### Point defects in crystals that contain phosphorus: maximum shift of a host atom and outward shift of the neighbours

The data set covers 15 point defects in crystals that contain phosphorus. For each of them the table gives the maximum shift of a host atom and outward shift of the neighbours, calculated with MACE-MPA-0+D3(BJ) in MACE.

```
crystal     crystal structure                                                                                                 defect  max. shift of a host atom (Å)  mean outward shift of neighbours (Å)
LiZnP            half-Heusler                                                                    Li-on-Zn antisite, cell of 24 atoms                          0.048                                  0.00
Al7As6P                   R3m                                                       P-on-As antisite (site 3 of 6), cell of 56 atoms                          0.089                                 -0.07
BP                          –                                                                     B vacancy, sheet, cell of 31 atoms                          0.095                                 -0.10
AlGa5As3P3               Pmm2                                                       Ga-on-P antisite (site 1 of 3), cell of 24 atoms                          0.101                                  0.07
Al2GaAs2P                P3m1  Al-on-As antisite (next to 3 Al and 1 Ga), +1.5% biaxial strain in the (0001) plane, cell of 24 atoms                          0.101                                  0.08
Ga4SbAs2P                Pmm2                                                                    As-on-Sb antisite, cell of 32 atoms                          0.138                                 -0.13
Li3PO4                 Pmn2_1                                                              O vacancy (site 1 of 3), cell of 31 atoms                          0.166                                 -0.14
LaZnPO                 P4/nmm                                  Zn vacancy, −2.4% biaxial strain in the (001) plane, cell of 31 atoms                          0.178                                 -0.07
Ga4InP5                  Imm2                                                             Ga vacancy (site 1 of 2), cell of 29 atoms                          0.216                                 -0.19
GaIn3P4                    Cm                                                             In vacancy (site 1 of 3), cell of 31 atoms                          0.359                                 -0.27
Ga4In2As5P               Pmm2                                                    In vacancy (next to 2 As and 2 P), cell of 23 atoms                          0.418                                 -0.32
AlB2PN2                    Cm                                                                           Al vacancy, cell of 35 atoms                          0.436                                  0.03
Ga2In2AsP3               Cmm2                                                                           In vacancy, cell of 31 atoms                          0.520                                 -0.30
AlIn3SbP3                 R3m                                                                           Sb vacancy, cell of 31 atoms                          0.653                                 -0.56
Al5SbAs3P                  Cm                                              Al vacancy (next to 1 As, 2 P and 1 Sb), cell of 29 atoms                          0.827                                 -0.28
```

In this table the Al-on-As antisite in Al2GaAs2P reaches the largest outward shift of the neighbours, 0.08 Å, while the Sb vacancy in AlIn3SbP3 has the smallest outward shift of the neighbours, -0.56 Å. Most crystals with a larger outward shift of the neighbours come out with a smaller maximum shift of a host atom. Against this tendency, the maximum shift of a host atom of the Al vacancy in AlB2PN2 (0.436 Å) is larger than that of the As-on-Sb antisite in Ga4SbAs2P (0.138 Å), although the Al vacancy in AlB2PN2 has a larger outward shift of the neighbours (0.03 Å against -0.13 Å).